**Table of surface energy and work function for films that contain gold**

Included here are 16 films that contain gold, each with its surface energy and work function. The calculations were carried out in VASP 6.6.1 at the PBEsol level.

| crystal | crystal structure | film | surface energy (J/m²) | work function (eV) |
|---|---|---|---|---|
| AuPdSn2(11-20) | P-3m1 | 8.3 Å | 0.99 | 4.54 |
| CuAu3Sn4(100) | C2/m | 16.2 Å | 1.02 | 4.60 |
| InAu2Bi(11-20) | P-6m2 | 6.6 Å | 0.71 | 4.41 |
| VZn2Au(110) | P4/mmm | 7.7 Å | 1.52 | 4.55 |
| AuSn2(111) | fluorite | 11.6 Å | 0.47 | 4.10 |
| Li2Mg4CoAu(11-20) | R-3m | 9.0 Å | 1.01 | 3.89 |
| AgAuPt2(010) | C2/m | 4.2 Å | 1.89 | 5.04 |
| K3AuGe4(100) | Pmmn | 9.9 Å | 0.37 | 2.95 |
| AgAu2(010) | Immm | 6.1 Å | 1.17 | 4.99 |
| GaAu(001) | Pnma | 12.7 Å | 1.08 | 4.37 |
| TiAg2Au(110) | P4/mmm | 9.5 Å | 1.15 | 4.54 |
| AuSe(010) | C2/m | 3.7 Å | 0.64 | 4.40 |
| AuPt(10-10) | R-3m | 4.9 Å | 1.55 | 5.77 |
| CuAu3(110) | P4/mmm | 8.1 Å | 1.32 | 5.09 |
| AuGe2(311) | fluorite | 9.3 Å | 0.69 | 4.51 |
| Cu3Au(111) | Cu3Au type | 6.4 Å | 1.43 | 5.08 |

Crystals with a higher surface energy generally also have a larger work function, although the pattern is not without exceptions. One counter-example is Li2Mg4CoAu(11-20), whose surface energy of 1.01 J/m² is higher than the 0.64 J/m² of AuSe(010). Even so, its work function is smaller, at 3.89 eV compared with 4.40 eV.

GaAu(001) is a further exception: its surface energy of 1.08 J/m² is higher than the 0.99 J/m² of AuPdSn2(11-20), yet its work function of 4.37 eV is smaller than that of AuPdSn2(11-20) (4.54 eV). VZn2Au(110) and AuPt(10-10) have nearly the same surface energy (1.52 J/m² and 1.55 J/m²) but clearly different values of work function (4.55 eV and 5.77 eV). Splitting the table, the 3 crystals that contain silver average 1.40 J/m² in surface energy, and the remainder 0.98 J/m². AgAuPt2(010) has the highest surface energy of all entries, at 1.89 J/m². At the other end is K3AuGe4(100), with 0.37 J/m².